Computed formation energy and Fermi velocity of crystals that contain indium

The table below lists the formation energy and Fermi velocity of 8 crystals that contain indium, calculated with LDA in SIESTA.

```
crystal      structure  formation energy (eV/atom)  mean Fermi velocity (×10⁵ m/s)
In2NiSn        Heusler                       0.357                             6.0
InAgSe2            R3m                      −0.260                             2.9
NaInO           P4/mmm                      −1.205                             5.7
InHgO           P4/mmm                      −0.350                             7.8
InCoCuAu         F-43m                       0.087                             4.3
KInSeO            Pmm2                      −1.217                             3.4
GaInPt    half-Heusler                      −0.459                            10.8
InTlAs2         P4/mmm                       0.101                             8.1
```

The Fermi velocity and the formation energy vary here without any evident relation to each other. With 10.8 ×10⁵ m/s, the Fermi velocity of GaInPt is the highest in this table. The Fermi velocity of InAgSe2, 2.9 ×10⁵ m/s, is the lowest.